Debye temperature, mean nearest-neighbour distance, longitudinal speed of sound and estimated Vickers hardness in a set of crystals that contain aluminium

For 15 crystals that contain aluminium, the Debye temperature, mean nearest-neighbour distance, longitudinal speed of sound and estimated Vickers hardness were calculated with PET-MAD-S 1.6 using UPET 0.3.1. The results are collected in the following table.

```
crystal	elastic Debye temperature (K)	mean nearest-neighbour distance (Å)	longitudinal speed of sound (km/s)	estimated Vickers hardness (GPa)
GaAlSb2 (P-4m2)	253.87	2.6681	4.2	4.1
AlGaIn2SbAs3 (Amm2)	264.10	2.5478	4.3	4.5
Al3GaSb2As2 (Pmm2)	309.34	2.5330	4.9	5.0
Al4InSb2P3 (Cm)	344.45	2.4509	5.4	5.2
AlGa3Sb2As2 (Amm2)	291.92	2.5294	4.5	5.2
AlIn2As2N (I-4m2)	311.25	2.3418	4.9	5.5
AlGa3SbAs3 (Pmm2)	315.37	2.4820	4.7	5.8
Al6As5P (Pm)	401.24	2.4314	6.0	6.2
Al3As2P (Imm2)	423.29	2.4051	6.2	6.4
AlGa2As2P (Imm2)	368.14	2.4018	5.4	6.4
Al5As2P3 (R3m)	463.05	2.3920	6.8	6.7
Al6In2As5N3 (Pm)	411.55	2.1294	5.9	7.4
AlGa2In3N6 (Cm)	501.36	1.9854	6.6	12.0
Al3GaInN5 (R3m)	672.64	1.9201	8.1	15.3
GaAlN2 (P3m1)	742.78	1.9063	8.6	17.8
```

- Among the entries, GaAlN2 has the highest longitudinal speed of sound, at 8.6 km/s, and GaAlSb2 has the lowest longitudinal speed of sound, at 4.2 km/s.
- Crystals with a higher longitudinal speed of sound tend to have a higher Debye temperature as well, although the relation is not strict.
- The trend does not hold for all pairs. The longitudinal speed of sound of Al3GaSb2As2 is higher than that of AlGa3SbAs3 (4.9 km/s against 4.7 km/s), but its Debye temperature is lower (309.34 K against 315.37 K).